### Maximum atomic spin moment and density in crystals of space group R-3m

We calculated the maximum atomic spin moment and density of 14 crystals of space group R-3m. The method was LDA. The program was VASP. The results are collected in the table below.

| crystal | max. spin moment of an atom (μB) | density (g/cm³) |
|---|---|---|
| FeW3 | 1.8 | 17.5 |
| MnW3 | 1.2 | 17.5 |
| Mn2Co4SnSb | 3.1 | 9.7 |
| Fe3Rh | 2.4 | 9.6 |
| Fe3Co | 2.2 | 9.0 |
| DyAs | 4.7 | 8.6 |
| NbCrN2 | 1.7 | 7.8 |
| CoO | 2.1 | 7.4 |
| DyY | 4.6 | 7.3 |
| ZrCrN2 | 2.0 | 7.2 |
| Fe2CO | 1.7 | 7.1 |
| FeNi3Ag2O8 | 1.0 | 6.8 |
| NaGdS2 | 6.8 | 4.7 |
| NaCrO2 | 2.8 | 4.6 |

Next, compare the maximum atomic spin moment with the density. In this table, the two show no clear relation. Now split the table into two groups. 5 crystals contain iron. Their mean maximum atomic spin moment is 1.8 μB. The remaining crystals have a mean maximum atomic spin moment of 3.2 μB. Which crystal has the largest maximum atomic spin moment? The answer is NaGdS2, with 6.8 μB. The smallest maximum atomic spin moment is found for FeNi3Ag2O8, with 1.0 μB.

The method LDA usually gives slightly smaller volumes than measured. This in turn gives slightly higher densities.